## A table of gap between filled and empty levels and maximum shift of a host atom for point defects in crystals that contain sulfur

Here we look at 15 point defects in crystals that contain sulfur. Their gap between filled and empty levels and maximum shift of a host atom were calculated with PBEsol, using VASP 6.6.1, and are given in the table.

```
crystal     crystal structure                                               defect  gap between filled and empty levels (eV)  max. shift of a host atom (Å)
Ni3Pb2S2                 R-3m           Pb vacancy (6-fold site), cell of 27 atoms                                      0.00                          0.081
Zn2SeS                    R3m                   S-on-Se antisite, cell of 28 atoms                                      1.48                          0.089
Mg2Zn3SeS4                R3m     Se-on-S antisite (site 2 of 4), cell of 30 atoms                                      1.81                          0.122
Sn4TeS7                   R3m                    Sn interstitial, cell of 25 atoms                                      0.00                          0.156
HgS               zinc blende                         Hg vacancy, cell of 31 atoms                                      0.00                          0.180
Pt4TeSe4S3               P3m1    Pt-on-Se antisite (site 2 of 2), cell of 36 atoms                                      0.20                          0.183
ZnHgS2                    R3m                  Hg-on-Zn antisite, cell of 28 atoms                                      0.27                          0.187
PbSnS2                   Amm2                         Pb vacancy, cell of 23 atoms                                      0.00                          0.299
KCu3S2                   C2/m          Cu vacancy (10-fold site), cell of 35 atoms                                      0.00                          0.457
ZnS                    P6_3mc            S vacancy (site 3 of 4), cell of 47 atoms                                      2.00                          0.553
MgTiS3                     Cm  S vacancy (next to 3 Mg and 1 Ti), cell of 29 atoms                                      0.11                          0.610
CrCuSO                     Pm            O vacancy (site 1 of 2), cell of 31 atoms                                      0.46                          0.988
Zn2Cd2SeS3                 Pm                    Se interstitial, cell of 33 atoms                                      0.96                          1.110
Zn6TeSe3S2                 Pm                    Se interstitial, cell of 25 atoms                                      0.88                          1.151
CdPb2SeS2               P-3m1                    Pb interstitial, cell of 25 atoms                                      0.00                          2.296
```

The gap between filled and empty levels and the maximum shift of a host atom do not seem to be connected in any clear way here.